### The band gap and surface energy of films with (100) faces that contain oxygen

The unnamed code was used with r2SCAN to calculate the band gap and surface energy of 6 films with (100) faces that contain oxygen. The table gives the results.

| crystal | crystal structure | film | band gap (eV) | surface energy (J/m²) |
|---|---|---|---|---|
| Sc2O3(100) | C2/m | 11.3 Å | 4.26 | 1.1 |
| Ba2ZrO4(100) | I4/mmm | 8.3 Å | 3.23 | 0.9 |
| Sr2TiO4(100) | I4/mmm | 7.7 Å | 2.71 | 1.1 |
| Ba2CuO3(100) | Immm | 5.6 Å | 0.00 | 1.4 |
| Ca2CuO3(100) | Immm | 8.1 Å | 0.00 | 1.7 |
| LaTiO3(100) | Pnma | 11.2 Å | 0.00 | 1.3 |

In most pairs of crystals, the one with the higher surface energy has the smaller band gap. Sc2O3(100) is an exception. Its surface energy is higher than that of Ba2ZrO4(100), 1.1 J/m² against 0.9 J/m². Yet its band gap is larger, 4.26 eV against 3.23 eV.